Values of volume per atom and band gap for 8 crystals that contain lithium are given below. They were calculated with VASP at the SCAN+rVV10 level. Mean atomic masses are given from the formula and are not calculation results.

```
crystal        structure  volume per atom (Å³)  mean atomic mass (u)  band gap (eV)
Li2GaRh            F-43m                12.812                    47            0.0
Li4AlGaRh2         P-4m2                12.881                    41            0.0
LiNbSe3              R3c                22.055                    67            0.8
LiZnAs      half-Heusler                16.865                    49            1.1
LiO             P4_2/mmc                10.205                    11            0.0
Li2AlRh            F-43m                12.925                    36            0.0
LiScO2          I4_1/amd                10.035                    21            4.5
LiAlO2          I4_1/amd                 7.668                    16            7.2
```

Crystals with a larger volume per atom mostly have a higher mean atomic mass as well. An exception: Li2AlRh has a larger volume per atom than Li2GaRh (12.925 Å³ against 12.812 Å³), yet its mean atomic mass of 36 u is lower than the 47 u of Li2GaRh. The volume per atom ranges from 7.668 Å³ for LiAlO2 to 22.055 Å³ for LiNbSe3. The mean volume per atom is 9.303 Å³ for crystals that contain oxygen, of which there are 3. For the rest it is 15.508 Å³.